### Results for formation energy and effective hole mass of crystals of space group Cm that contain phosphorus

Calculated values of the formation energy and effective hole mass are reported here for 13 crystals of space group Cm that contain phosphorus. All calculations were carried out in VASP 6.6.1 at the r2SCAN level.

| crystal | formation energy (eV/atom) | hole mass (mₑ) |
|---|---|---|
| In3AsP2 | −0.369 | 0.16 |
| Al3Ga3AsP5 | −0.616 | 0.28 |
| Al4AsP3 | −0.715 | 0.34 |
| Ga2In4AsP5 | −0.405 | 0.18 |
| GaIn5As3P3 | −0.385 | 0.11 |
| Al5InAs3P3 | −0.623 | 0.33 |
| Ga2B3P2N3 | −0.411 | 0.36 |
| Ga2InAsP2 | −0.443 | 0.18 |
| AlGa4AsP4 | −0.546 | 0.24 |
| Al3AsP2 | −0.699 | 0.42 |
| Ga4In2As5P | −0.419 | 0.10 |
| Ga3AsP2 | −0.483 | 0.24 |
| Al6SbAs3P2 | −0.574 | 0.36 |

The smallest effective hole mass was calculated for Ga4In2As5P and the largest for Al3AsP2, with values of 0.10 mₑ and 0.42 mₑ respectively. Where the effective hole mass is larger, the formation energy is mostly lower. An exception is found in Ga2B3P2N3 and AlGa4AsP4: the effective hole mass of Ga2B3P2N3 is larger (0.36 mₑ against 0.24 mₑ), yet its formation energy is higher (−0.411 eV/atom against −0.546 eV/atom). The effective hole mass is seen to fall at every step of the series Al3AsP2 0.42 mₑ, Ga3AsP2 0.24 mₑ, In3AsP2 0.16 mₑ, in which a single element is replaced by the next one down its group.